## Calculated Fermi velocity and density of states near the Fermi level of crystals of the CdI2 type

The table lists the Fermi velocity and density of states near the Fermi level of 14 crystals of the CdI2 type, which we calculate with LDA (VWN) in FLEUR. A relaxation with PBEsol provides the crystal structures for these calculations. The formula alone gives the mean atomic mass, so this column is not a calculated result.

```
crystal,mean Fermi velocity (×10⁵ m/s),DOS within 0.2 eV of the Fermi level (states/eV per atom),mean atomic mass (u)
Na2F,7.97,0.17,22
CaSi2,6.40,0.20,32
V2B,3.09,0.77,38
Fe2Ni,2.44,1.38,57
CoNi2,3.05,1.20,59
Fe2Pd,2.58,1.16,73
Co2Pd,3.79,0.87,75
In2F,10.72,0.26,83
Ni2Pt,2.80,1.64,104
NiTe2,5.98,0.53,105
PdTe2,6.65,0.48,121
WMo2,7.61,0.57,125
Hg2F,9.96,0.25,140
PtTe2,5.80,0.41,150
```

The density of states near the Fermi level tends to fall as the Fermi velocity rises: where the Fermi velocity is higher, the density of states near the Fermi level is mostly lower. WMo2 and PtTe2 go against this tendency. The Fermi velocity of WMo2 is higher (7.61 ×10⁵ m/s against 5.80 ×10⁵ m/s), yet its density of states near the Fermi level is higher (0.57 states/eV per atom against 0.41 states/eV per atom). The Fermi velocity ranges from 2.44 ×10⁵ m/s for Fe2Ni to 10.72 ×10⁵ m/s for In2F. The Fermi velocity goes up at some steps and down at others in the series NiTe2 5.98 ×10⁵ m/s, PdTe2 6.65 ×10⁵ m/s, PtTe2 5.80 ×10⁵ m/s. We split the table into the 3 crystals that contain fluorine and the others. The mean Fermi velocity is 9.55 ×10⁵ m/s for the first group and 4.56 ×10⁵ m/s for the second.